# Crystals that contain zinc: maximum zone-centre phonon frequency without LO shift, Debye temperature and shear modulus

What follows is a table of maximum zone-centre phonon frequency without LO shift, Debye temperature and shear modulus for 6 crystals that contain zinc, all of it calculated with MACE-MPA-0 in MACE. Calculations like these cannot tell us whether all of these crystals can actually be made, and some of them exist only on paper.

```
crystal      structure  max. phonon at Γ, no LO shift (cm⁻¹)  elastic Debye temperature (K)  shear modulus (GPa)
Zn2CdTe2Se          Cm                                   191                          199.3                18.46
Zn3HgTe2Se2         Pm                                   194                          197.2                19.36
Zn3Se2S          I-4m2                                   276                          286.1                28.00
Th2Zn17           R-3m                                   217                          314.0                48.45
Zn2InPN4           I-4                                   783                          519.4                74.04
ZnAl5O8          F-43m                                   730                          773.4                99.61
```

Crystals with a higher Debye temperature mostly turn out to have a higher shear modulus as well. Zn2CdTe2Se and Zn3HgTe2Se2 break the pattern. With 199.3 K, Zn2CdTe2Se has the higher Debye temperature (against 197.2 K for Zn3HgTe2Se2), while its shear modulus of 18.46 GPa is lower than the 19.36 GPa of Zn3HgTe2Se2. On average, the shear modulus is 21.94 GPa for the 3 crystals that contain selenium and 74.03 GPa for the rest.